### Crystals that contain niobium: formation energy and density of states near the Fermi level

With PBEsol in VASP, we calculate the formation energy and density of states near the Fermi level of 15 crystals that contain niobium and list them below.

| crystal | structure | formation energy (eV/atom) | DOS within 0.2 eV of the Fermi level (states/eV per atom) |
|---|---|---|---|
| Ta2Nb | CdI2 type | 0.00 | 1.30 |
| Nb4As3C | Pmmm | -0.28 | 0.76 |
| Ta2NbW3 | Cmmm | -0.06 | 0.70 |
| TaNbMo2 | C2/m | -0.09 | 0.65 |
| TiNbAl2Ru4 | P4/mmm | -0.70 | 0.62 |
| NbMnSi2Pb2 | C2/m | 0.24 | 0.61 |
| Nb2PNO | P2/m | -1.08 | 0.52 |
| NbWCN | I-4m2 | -0.41 | 0.50 |
| NbIr3 | Cu3Au type | -0.63 | 0.39 |
| Hf2Nb2SiN5 | Immm | -1.24 | 0.36 |
| TiNbC2 | R-3m | -0.81 | 0.32 |
| Hf2TiNb2C5 | R3m | -0.86 | 0.29 |
| SrCaNb2O6 | Fm-3m | -2.92 | 0.24 |
| TaNb3Sb2As2 | Cm | -0.43 | 0.24 |
| TaNb2VN4 | P3m1 | -1.34 | 0.14 |

Of all entries, NbMnSi2Pb2 shows the highest formation energy (0.24 eV/atom), while SrCaNb2O6 shows the lowest formation energy (-2.92 eV/atom). On the whole, the crystals with the higher density of states near the Fermi level also have the higher formation energy. Nb2PNO and TaNb3Sb2As2 break the tendency. The density of states near the Fermi level is higher for Nb2PNO (0.52 states/eV per atom, against 0.24 states/eV per atom), while the formation energy is lower for Nb2PNO (-1.08 eV/atom, against -0.43 eV/atom). Another exception appears when we compare Nb4As3C with NbMnSi2Pb2. Although Nb4As3C shows the higher density of states near the Fermi level (0.76 states/eV per atom against 0.61 states/eV per atom for NbMnSi2Pb2), its formation energy is lower, with -0.28 eV/atom against 0.24 eV/atom.